The formation energy, maximum zone-centre phonon frequency without LO shift and minimum optical phonon frequency of 8 crystals of space group P4/mmm were calculated with PBE in Quantum ESPRESSO and are tabulated below.

| crystal | formation energy (eV/atom) | max. phonon at Γ, no LO shift (cm⁻¹) | min. optical phonon at Γ (cm⁻¹) |
|---|---|---|---|
| CsRbF2 | -2.6683 | 157.19 | 50.1 |
| Hf2TaNbC4 | -0.8252 | 647.71 | 113.9 |
| TiTaCo2 | -0.2573 | 272.72 | 115.0 |
| CoRuSi2 | -0.4770 | 448.23 | 122.7 |
| SrCaF4 | -3.9206 | 360.59 | 126.5 |
| ZrHfN2 | -1.7437 | 498.61 | 171.8 |
| TaNbC2 | -0.6399 | 595.57 | 176.8 |
| HfTiC2 | -0.8798 | 638.45 | 217.3 |

Of the crystals listed, TiTaCo2 has the highest formation energy (-0.2573 eV/atom) and SrCaF4 the lowest formation energy (-3.9206 eV/atom). No consistent connection between formation energy and maximum zone-centre phonon frequency without LO shift appears in the table. Averaged over the 3 crystals that contain tantalum, the formation energy is -0.5741 eV/atom, compared with -1.9379 eV/atom for the rest.